Values of ionisation energy and band gap calculated for films with (010) faces

For 7 films with (010) faces, the ionisation energy and band gap were calculated with BLYP. The calculations were performed with VASP, and the results are collected in the table. The structures used here were obtained from a previous relaxation with PBEsol.

| crystal | crystal structure | film | ionisation energy (eV) | band gap (eV) |
|---|---|---|---|---|
| ZrO2(010) | Pnma | 8.0 Å | 7.113 | 4.57 |
| ZrHfO4(010) | Pc | 15.1 Å | 6.924 | 3.51 |
| La2MgTiO6(010) | P2_1/c | 11.1 Å | 5.599 | 2.91 |
| Al2GaN3(010) | Imm2 | 18.7 Å | 5.408 | 2.43 |
| HfSiO4(010) | Cmmm | 13.0 Å | 7.051 | 1.55 |
| Ta2O5(010) | Cmmm | 19.5 Å | 5.430 | 0.96 |
| SiGeP2(010) | Cm | 3.5 Å | 4.758 | 0.60 |

In general, a larger band gap is accompanied by a higher ionisation energy. This trend is not followed by La2MgTiO6(010) and HfSiO4(010). For La2MgTiO6(010), the band gap is 2.91 eV and the ionisation energy is 5.599 eV, while for HfSiO4(010) they are 1.55 eV and 7.051 eV. Thus the band gap of La2MgTiO6(010) is larger, but its ionisation energy is lower. The largest band gap in the table is found for ZrO2(010), at 4.57 eV, and the smallest for SiGeP2(010), at 0.60 eV.